### Point defects in crystals that contain antimony: calculated distance to the site's neighbours and change in volume per atom

The following values of distance to the site's neighbours and change in volume per atom for 7 point defects in crystals that contain antimony are calculated, not measured. The calculations used MACE-MPA-0 as implemented in MACE.

```
crystal	crystal structure	defect	mean distance to neighbours (Å)	change in volume (%)
Al5InSb6	C222	Zn-doped, cell of 24 atoms	2.677	0.2
GaInSbAs	P3m1	Pb-doped, cell of 32 atoms	2.855	0.7
ScNiSb	half-Heusler	25% Ag	2.770	4.1
Ga4InSb5	Cm	8.33% Zn	2.666	-0.2
GdSb	rock salt	25% Mg	3.145	0.9
Al4SbAs2P	Pmm2	Si-doped, cell of 32 atoms	2.440	1.0
BaZnSbF	P4/nmm	Li-doped, cell of 32 atoms	2.803	0.7
```

Within this set, the distance to the site's neighbours and the change in volume per atom vary largely independently of each other.